A table of minimum direct gaps for crystals that contain calcium

The table gives calculated minimum direct gaps for 9 crystals that contain calcium. The calculations were done in GPAW 26.7.0 at the PBE+D3(BJ) level. Unlike the other columns, the mean atomic mass is taken from the formula and not from the calculations.

| crystal | minimum direct gap (eV) | mean atomic mass (u) |
|---|---|---|
| CaCdH2F2 (Cmmm) | 3.6 | 32.1 |
| CaS (rock salt) | 3.1 | 36.1 |
| CaCdF4 (P4/nmm) | 2.8 | 38.1 |
| CaMgPBr (R3m) | 2.1 | 43.8 |
| CaZnSn2O4 (P4mm) | 1.8 | 50.9 |
| CaZnSn2O4 (I4mm) | 1.8 | 50.9 |
| CaBr2 (Pnnm) | 4.5 | 66.6 |
| CaBr2 (rutile) | 4.4 | 66.6 |
| CaZrI2O2 (P4mm) | 2.3 | 69.5 |

We looked for a link between the minimum direct gap and the mean atomic mass, but in this table there is no clear one. We split the table into the 3 crystals that contain oxygen and the others. The mean minimum direct gap is 2.0 eV for the first group and 3.4 eV for the second.